Below are formation energy, density and mean nearest-neighbour distance of 10 crystals of space group R3m, calculated with rev-vdW-DF2 using VASP. Mean atomic masses come straight from the formulas, not from the calculations.

```
crystal,mean atomic mass (u),formation energy (eV/atom),density (g/cm³),mean nearest-neighbour distance (Å)
Ge2BiSb3Te8,124.3,-0.128,6.5,3.007
In2GeTe2S2,88.8,-0.162,5.7,2.703
CuBiNCl,80.5,0.111,7.6,2.371
VGe2Sb,79.5,0.196,6.6,2.595
ScGeSbSe4,79.3,-0.761,5.3,2.704
Ga2Ge3S6,50.0,-0.487,4.1,2.452
Si4Ge2SnC3,41.2,0.099,4.6,2.101
ZnGeO3,37.2,-1.427,5.2,1.930
ZnSiO3,28.3,-1.809,4.4,1.857
ScCuH2F2,24.8,-1.475,3.3,1.920
```

The highest formation energy in the table belongs to VGe2Sb, at 0.196 eV/atom, and the lowest to ZnSiO3, at -1.809 eV/atom. On the whole, density follows formation energy: where the formation energy is higher, the density tends to be higher.

Compare Ga2Ge3S6 with ZnGeO3. Ga2Ge3S6 has the higher formation energy, -0.487 eV/atom against -1.427 eV/atom, and still its density of 4.1 g/cm³ is lower than the 5.2 g/cm³ of ZnGeO3. A mean formation energy of -0.381 eV/atom holds for the 7 crystals that contain germanium, against -1.058 eV/atom for the rest.